## Maximum atomic spin moments of crystals with the cubic perovskite structure

The table lists the maximum atomic spin moments of 7 crystals with the cubic perovskite structure, calculated with WC in FLEUR. The geometries come from a prior relaxation with PBE. Mean atomic mass follows from the formula alone and is not a result of the calculations.

```
crystal  mean atomic mass (u)  max. spin moment of an atom (μB)
RuPbO3                  71.25                              0.95
BaRuO3                  57.28                              1.04
SrCrO3                  37.52                              1.51
FeBiTe3                129.53                              2.32
LaFeTe3                115.51                              2.39
MnHgO3                  60.70                              2.48
LaFeO3                  48.55                              2.51
```

LaFeO3 and RuPbO3 mark the two ends of the range in maximum atomic spin moment, with 2.51 μB and 0.95 μB. Maximum atomic spin moment and mean atomic mass do not appear to be linked in any clear way here. The 3 crystals that contain iron have a mean maximum atomic spin moment of 2.41 μB, the others one of 1.50 μB.